The estimated Vickers hardness, transverse speed of sound and minimum direct gap given here for 11 crystals that contain silicon are calculated values, obtained with LDA in CP2K.

```
crystal    structure  estimated Vickers hardness (GPa)  transverse speed of sound (km/s)  minimum direct gap (eV)
Si3Ge5Sn2       Imm2                                 8                               3.2                    0.377
Si5Sn3         P-4m2                                 7                               3.3                    0.293
Si7Sn3           R3m                                 8                               3.6                    0.272
Si3Ge5         P-43m                                 9                               3.7                    0.489
Si3Sn           Cmcm                                 8                               3.7                    0.435
Si3Ge           Cmcm                                10                               4.4                    0.553
Si3Ge          P-4m2                                10                               4.4                    0.597
Si7Ge          P-43m                                10                               4.8                    0.354
Si7Ge           Pmm2                                10                               4.8                    0.617
Si3N4          Fd-3m                                40                               8.1                    3.350
SiC7           P-43m                                55                              10.2                    3.005
```

Crystals with a higher estimated Vickers hardness tend to have a higher transverse speed of sound as well. One departure is seen for Si3Ge5Sn2, whose estimated Vickers hardness of 8 GPa is higher than the 7 GPa of Si5Sn3, while its transverse speed of sound of 3.2 km/s is lower than the 3.3 km/s of Si5Sn3.

A mean transverse speed of sound of 3.5 km/s is found for the 4 crystals that contain tin. The others average 5.8 km/s. The highest transverse speed of sound in the table is found for SiC7 (10.2 km/s), the lowest for Si3Ge5Sn2 (3.2 km/s).